## Computed Debye temperature, Poisson's ratio, density and Young's modulus of crystals of space group P4/mmm

This table covers 9 crystals of space group P4/mmm. Their Debye temperature, Poisson's ratio, density and Young's modulus were obtained from calculations with PW91 in SIESTA.

| crystal | elastic Debye temperature (K) | Poisson's ratio | density (g/cm³) | Young's modulus (GPa) |
|---|---|---|---|---|
| LaZnPt2 | 182.79 | 0.39 | 12.6 | 74.9 |
| FeCu | 370.10 | 0.34 | 8.3 | 142.3 |
| LuIn2Ge | 190.95 | 0.33 | 8.6 | 60.8 |
| LuIn2Si | 208.59 | 0.33 | 8.1 | 66.3 |
| PdIr | 340.74 | 0.32 | 16.8 | 278.6 |
| LuGaIn2 | 198.85 | 0.32 | 8.7 | 65.2 |
| ScH2F | 525.45 | 0.29 | 1.8 | 71.3 |
| LuAlIn2 | 229.08 | 0.29 | 8.0 | 77.8 |
| Ba2SnPbO6 | 416.58 | 0.23 | 7.3 | 180.9 |

On the whole, the density falls as the Debye temperature rises, though the trend admits exceptions. Take PdIr and LuIn2Ge. The Debye temperature of PdIr is higher, 340.74 K against 190.95 K, but its density, 16.8 g/cm³, is higher than that of LuIn2Ge, 8.6 g/cm³.